Band gap and maximum zone-centre phonon frequency without LO shift in a set of crystals that contain phosphorus

The table below lists the band gap and maximum zone-centre phonon frequency without LO shift of 11 crystals that contain phosphorus, as calculated with PBEsol in CP2K 2026.2.

| crystal | structure | band gap (eV) | max. phonon at Γ, no LO shift (cm⁻¹) |
|---|---|---|---|
| AlPN2 | R3m | 0.2 | 755 |
| MoP | WC type | 0.0 | 413 |
| Sr4P2O | I4/mmm | 1.2 | 395 |
| Al2AsP | P-4m2 | 1.1 | 410 |
| SrRh2P2 | I4/mmm | 0.0 | 382 |
| KSbP2 | Fd-3m | 0.0 | 345 |
| BaZn2AsP | P3m1 | 0.2 | 255 |
| Ca6SbPCl6 | P4/mmm | 1.8 | 323 |
| BaRh2P2 | I4/mmm | 0.0 | 383 |
| Ca6AsPCl6 | P4/mmm | 1.9 | 295 |
| B2PN | P-4m2 | 0.3 | 907 |

Although the maximum zone-centre phonon frequency without LO shift is almost equal for MoP (413 cm⁻¹) and Al2AsP (410 cm⁻¹), the band gap differs markedly, at 0.0 eV against 1.1 eV. The band gap does not follow the maximum zone-centre phonon frequency without LO shift in any evident way here.